## Calculated density of states near the Fermi level, distance to the site's neighbours and change in volume per atom for phosphorus-doped crystals

The table lists the density of states near the Fermi level, distance to the site's neighbours and change in volume per atom of 9 phosphorus-doped crystals, all calculated with PBEsol in VASP.

```
crystal	crystal structure	defect	DOS within 0.4 eV of the Fermi level (states/eV per atom)	mean distance to neighbours (Å)	change in volume (%)
CaFe2As2	I4/mmm	P-doped, cell of 25 atoms	0.6	2.17	-1.17
In2TeSe	R-3m	P-doped, cell of 28 atoms	0.4	2.78	-1.48
SrHfB2C2	P-3m1	P-doped, cell of 24 atoms	0.2	1.90	4.82
Ti3Sb	Pm-3n	P-doped, cell of 32 atoms	1.4	2.72	-1.95
WSiC2	P3m1	P-doped, cell of 32 atoms	0.3	2.20	3.05
TaNb2N3	P-6m2	P-doped, cell of 24 atoms	0.1	2.34	3.93
Ti3WC4	R-3m	P-doped, cell of 32 atoms	0.2	2.36	3.33
HfC	rock salt	P-doped, cell of 32 atoms	0.2	2.44	2.64
Mn2B	I4/mcm	P-doped, cell of 24 atoms	1.0	2.20	2.85
```

No crystal in the table exceeds P-doped Ti3Sb in density of states near the Fermi level (1.4 states/eV per atom), and none falls below P-doped TaNb2N3 (0.1 states/eV per atom). On the whole, the density of states near the Fermi level is lower where the change in volume per atom is larger. An exception is P-doped WSiC2: its change in volume per atom is larger than that of P-doped HfC (3.05 % against 2.64 %), yet its density of states near the Fermi level is higher (0.3 states/eV per atom against 0.2 states/eV per atom). Averaged over the 4 crystals that contain carbon, the density of states near the Fermi level is 0.2 states/eV per atom, against 0.7 states/eV per atom for the others.